Survey of films with (010) faces: minimum direct gap, ionisation energy and electron affinity

Below are 10 films with (010) faces with their minimum direct gap, ionisation energy and electron affinity. Every value comes from a PBE0@PBE calculation in GPAW 26.7.0. The geometries are those obtained by relaxing each crystal with r2SCAN.

```
crystal          crystal structure    film  minimum direct gap (eV)  ionisation energy (eV)  electron affinity (eV)
KClO3(010)                  P2_1/m  11.2 Å                    7.766                    8.19                    0.57
Nb2O5(010)                    Pmmn  19.3 Å                    4.627                    7.40                    3.51
Zn2BeSeS2(010)                Imm2  22.2 Å                    4.427                    6.92                    2.49
CaC2(010)                     C2/c   8.2 Å                    4.270                    6.62                    2.35
AlGaIn2P4(010)                  Cm   8.1 Å                    3.071                    6.18                    3.45
ZnCd2Te2Se(010)               Imm2   6.6 Å                    2.580                    6.04                    3.46
In2O3(010)                    Pbcn   8.3 Å                    2.364                    8.00                    5.63
AlGaIn4N6(010)                  Cm  10.2 Å                    2.342                    6.31                    3.97
TlAgSe(010)                   Pnma  11.5 Å                    2.238                    5.62                    3.40
HgP4(010)                   P2_1/c  10.4 Å                    1.749                    5.58                    3.84
```

KClO3(010) has the highest ionisation energy in the table, 8.19 eV, and HgP4(010) has the lowest, at 5.58 eV. The ionisation energy and the minimum direct gap tend to rise together: a higher ionisation energy usually comes with a larger minimum direct gap. Compare In2O3(010) with CaC2(010): a higher ionisation energy for In2O3(010) (8.00 eV against 6.62 eV) comes with a smaller minimum direct gap (2.364 eV against 4.270 eV). The trend also fails for AlGaIn4N6(010) relative to ZnCd2Te2Se(010). Although its ionisation energy is higher (6.31 eV versus 6.04 eV), AlGaIn4N6(010) has a minimum direct gap of 2.342 eV, which is smaller than the 2.580 eV of ZnCd2Te2Se(010). For the ionisation energy, the mean is 7.86 eV over the 3 crystals that contain oxygen and 6.18 eV over all others.